Calculated band gaps for a set of crystals of space group C2/m

Calculations with GPAW 26.7.0 at the HSE06@PBE level supply the band gaps of the 15 crystals of space group C2/m assembled in the table. The structures had been optimised beforehand with PBEsol, a different method from that of the present calculations. Unlike the other entries, the mean atomic mass is taken from the formula rather than from the calculations.

```
crystal	band gap (eV)	mean atomic mass (u)
AlIn3N4	1.6	53.43
ZrSi3O8	5.2	25.29
Bi4INO4	1.1	104.08
Sr3PbF8	6.4	51.84
GaInS3	1.2	56.14
NaLi3C2O6	6.2	13.65
NaLiS2	2.5	23.51
PbGeO3	2.0	65.57
SrCaCd4P4	1.6	70.12
Ge2SeS	0.0	64.07
Na6LiAgS4	3.4	31.75
La2LuAlO6	6.0	57.58
Zr3SiO8	4.3	35.81
NaIn2AgS4	2.0	61.09
Bi4PIO4	0.8	105.78
```

On the whole, the band gap and the mean atomic mass move in opposite directions: where the band gap is larger, the mean atomic mass is usually lower. One departure from the trend concerns Sr3PbF8 and NaLiS2. Although the band gap of Sr3PbF8 is larger, at 6.4 eV compared with 2.5 eV, its mean atomic mass is higher, 51.84 u against 23.51 u. The band gap spans the range from 0.0 eV for Ge2SeS to 6.4 eV for Sr3PbF8.